## Films that contain cobalt: mean nearest-neighbour distance and surface energy

For 10 films that contain cobalt I calculated the mean nearest-neighbour distance and surface energy with PET-OMat-S, using UPET, and collected the results below.

```
crystal         crystal structure    film  mean nearest-neighbour distance (Å)  surface energy (J/m²)
CrFeCoSi(110)               F-43m   8.0 Å                                 2.40                  2.086
CoGe(001)                   P2_13   4.6 Å                                 2.35                  1.237
CoPtSiGe(100)                P2_1   9.5 Å                                 2.38                  0.653
CoSn(10-10)                P6/mmm  16.6 Å                                 2.58                  1.103
HfCoNiSi2(100)              I-4m2   5.5 Å                                 2.34                  2.229
Fe3Co(110)                  Fm-3m   6.0 Å                                 2.44                  2.460
AlCo(11-20)                  R-3m   5.4 Å                                 2.41                  1.856
FeCo2(001)                 I4/mmm  15.9 Å                                 2.47                  2.687
YCo2B2(101)                I4/mmm   6.6 Å                                 2.11                  2.369
Co3Ni2Ru(110)                Pmmm   6.1 Å                                 2.46                  2.068
```

FeCo2(001) has the highest surface energy in the table at 2.687 J/m², and CoPtSiGe(100) the lowest at 0.653 J/m². Mean nearest-neighbour distance and surface energy show no clear connection in this set of crystals. 3 of the crystals contain iron. Their surface energy averages 2.411 J/m², while the others come to 1.645 J/m².